## Computed surface energy and mean nearest-neighbour distance across films with (0001) faces

For 7 films with (0001) faces, the surface energy and mean nearest-neighbour distance were calculated with PET-OMat-S using UPET, and the results are collected in the following table.

```
crystal        crystal structure    film  surface energy (J/m²)  mean nearest-neighbour distance (Å)
SiO2(0001)                P3_121  10.9 Å                    2.2                               1.6029
Co(0001)                     hcp   5.9 Å                    2.1                               2.4453
Hf(0001)                     hcp  12.5 Å                    1.8                               3.1009
Ag(0001)                     hcp  12.0 Å                    0.7                               2.9255
Au(0001)                     hcp   7.2 Å                    0.6                               2.9155
Sr3AlN3(0001)             P6_3/m  13.3 Å                    0.5                               2.1645
Te(0001)                  P3_121   7.9 Å                    0.4                               2.8100
```

At one end of the range lies SiO2(0001), with a surface energy of 2.2 J/m². At the other lies Te(0001), with 0.4 J/m². Within this set, the surface energy and the mean nearest-neighbour distance do not follow each other in any clear way.